The values in the table were not taken from experiment but calculated with MACE-MPA-0 in MACE: they gave the volume per atom and density of 6 crystals of space group I4mm that contain oxygen. The mean atomic mass in the table was not a result of the calculations but followed directly from the formula.

```
crystal    volume per atom (Å³)  density (g/cm³)  mean atomic mass (u)
SrSn2PbO6                 14.12              7.4                 62.82
ZnSnO2                    16.41              5.5                 54.02
ZrWO5                     20.09              4.2                 50.72
TaNbO5                    19.40              4.3                 50.55
RbKNb2O6                  14.20              4.8                 40.64
ZrTiN2O                   16.30              3.7                 36.62
```

- Crystals with a higher mean atomic mass mostly had a higher density as well, though the tendency was not strict.
- This did not hold for ZrWO5 and RbKNb2O6. Although the mean atomic mass was higher for ZrWO5 (50.72 u) than for RbKNb2O6 (40.64 u), the density of ZrWO5 (4.2 g/cm³) was lower than that of RbKNb2O6 (4.8 g/cm³).
- For ZrWO5 the mean atomic mass was higher than for RbKNb2O6, but the density was lower. The volume per atom explained this: 20.09 Å³ for ZrWO5, 14.20 Å³ for RbKNb2O6. With density equal to mean atomic mass over volume per atom, the larger volume gave ZrWO5 the lower value.